The table below lists the shear modulus, density and bulk modulus of 11 crystals that contain oxygen, which I calculated with SevenNet-0 in SevenNet.

| crystal | shear modulus (GPa) | density (g/cm³) | bulk modulus (GPa) |
|---|---|---|---|
| WGeO5 (Pmc2_1) | 25 | 5.348 | 34 |
| Cu4SiGeO8 (I-4m2) | 36 | 5.071 | 77 |
| SiGe3N4O2 (P1) | 60 | 4.043 | 84 |
| Mg3ZnS2O2 (Cmmm) | 58 | 3.453 | 99 |
| NbAlO4 (Imm2) | 29 | 2.953 | 120 |
| ScInCu2O4 (C2/m) | 32 | 5.324 | 128 |
| ZnIn2O4 (spinel) | 48 | 6.426 | 135 |
| Hf3WO8 (P1) | 66 | 10.027 | 155 |
| Sr2NbRuO6 (P4/mmm) | 62 | 5.837 | 158 |
| BaSrTiNbO6 (P4mm) | 78 | 5.719 | 159 |
| ZrHfPb2O6 (P4/mmm) | 74 | 8.852 | 162 |

- Hf3WO8 has the highest density in the table, at 10.027 g/cm³, and NbAlO4 the lowest density, at 2.953 g/cm³.
- The data show a positive link between bulk modulus and density, although some crystals may not follow it.
- I find that NbAlO4 and WGeO5 break the tendency. NbAlO4 has the higher bulk modulus (120 GPa to 34 GPa), while its density, 2.953 g/cm³, is lower than that of WGeO5, 5.348 g/cm³.
- I compared Hf3WO8 and Sr2NbRuO6: the bulk modulus is 155 GPa for Hf3WO8 and 158 GPa for Sr2NbRuO6, nearly equal, while the density is 10.027 g/cm³ for Hf3WO8 and 5.837 g/cm³ for Sr2NbRuO6.